Using SIESTA with PBEsol+D3, we calculated the density, bulk modulus and volume per atom of 16 crystals of three elements. The table summarizes the values.

| crystal | structure | density (g/cm³) | bulk modulus (GPa) | volume per atom (Å³) |
|---|---|---|---|---|
| ZnGa2O4 | spinel | 6.15 | 194.8 | 10.4 |
| Mg2Zn3O5 | R3m | 4.58 | 140.6 | 11.8 |
| MgGeN2 | P3m1 | 4.30 | 132.2 | 12.1 |
| Mg4SeO3 | Pm-3m | 3.71 | 108.8 | 12.5 |
| MgBe2P2 | P-3m1 | 2.51 | 102.4 | 13.8 |
| AlAgS2 | I-42d | 4.05 | 79.6 | 20.4 |
| CdZnS2 | R3m | 4.65 | 77.2 | 21.6 |
| CdZnS2 | P3m1 | 4.63 | 77.2 | 21.7 |
| AlGa2As3 | P3m1 | 4.76 | 72.6 | 22.7 |
| ZnCdSe2 | P3m1 | 5.55 | 63.4 | 25.1 |
| As2Te2Se | R-3m | 6.25 | 54.3 | 25.7 |
| ZnGeBr6 | R3 | 4.82 | 22.2 | 26.6 |
| In2SeS | P6_3mc | 5.25 | 37.0 | 26.9 |
| MgCdSe2 | R3m | 4.54 | 53.3 | 26.9 |
| ZnCdTe2 | P3m1 | 5.81 | 51.6 | 30.9 |
| GaInSb2 | P3m1 | 5.65 | 49.4 | 31.5 |

The highest bulk modulus in the table belongs to ZnGa2O4 (194.8 GPa), and the lowest belongs to ZnGeBr6 (22.2 GPa). In most cases, a higher bulk modulus goes together with a smaller volume per atom. Compare ZnCdTe2 and ZnGeBr6: the bulk modulus is higher for ZnCdTe2 (51.6 GPa as opposed to 22.2 GPa), yet the volume per atom of ZnCdTe2 is larger, at 30.9 Å³ against 26.6 Å³.